# Results for tin-doped crystals: substitution energy, distance to the site's neighbours, density of states near the Fermi level and change in volume per atom

Using VASP with PBEsol, I calculated the substitution energy, distance to the site's neighbours, density of states near the Fermi level and change in volume per atom of 12 tin-doped crystals, as listed below.

| crystal | crystal structure | defect | substitution energy (eV) | mean distance to neighbours (Å) | DOS within 0.4 eV of the Fermi level (states/eV per atom) | change in volume (%) |
|---|---|---|---|---|---|---|
| GaCuSe2 | P3m1 | Sn-doped, cell of 36 atoms | 0.6 | 2.897 | 0.16 | 0.9 |
| AlP | NiAs type | Sn-doped, cell of 72 atoms | 1.3 | 2.628 | 0.19 | 1.0 |
| WSiGe | P4/mmm | Sn-doped, cell of 24 atoms | 1.2 | 2.740 | 0.21 | 2.0 |
| CoNi3Si8 | I4/mmm | Sn-doped, cell of 24 atoms | 1.5 | 2.447 | 0.22 | 3.5 |
| Sb | R-3m | Sn-doped, +1.5% biaxial strain in the (0001) plane, cell of 32 atoms | 0.0 | 3.109 | 0.29 | 0.3 |
| Al5Co2 | P6_3/mmc | Sn-doped, cell of 28 atoms | 1.8 | 2.653 | 0.30 | 2.5 |
| RbSr3AsSe2 | P4/mmm | Sn-doped, cell of 28 atoms | 1.6 | 3.313 | 0.33 | 1.7 |
| NbC | rock salt | Sn-doped, cell of 32 atoms | 5.6 | 2.256 | 0.37 | 1.2 |
| Al4CuRu | R-3m | Sn-doped, cell of 24 atoms | 0.4 | 2.805 | 0.39 | 1.1 |
| Cu3AsSe4 | I-42m | Sn-doped, cell of 32 atoms | -1.1 | 2.572 | 0.39 | 1.0 |
| Hf2Ti6CN7 | I4/mmm | Sn-doped, cell of 32 atoms | 6.5 | 2.192 | 0.40 | 2.1 |
| Nb6BiSb | Pm-3 | Sn-doped, cell of 32 atoms | 0.4 | 2.946 | 0.81 | 0.2 |

The smallest change in volume per atom belonged to Sn-doped Nb6BiSb (0.2 %) and the largest change in volume per atom to Sn-doped CoNi3Si8 (3.5 %). There was a general tendency for a higher substitution energy to go with a larger change in volume per atom. This did not hold for Sn-doped NbC compared with Sn-doped CoNi3Si8. With a higher substitution energy of 5.6 eV against 1.5 eV, Sn-doped NbC still had a smaller change in volume per atom, 1.2 % against 3.5 %.

The defects were neutral, and their energies were for atoms exchanged with the pure elements.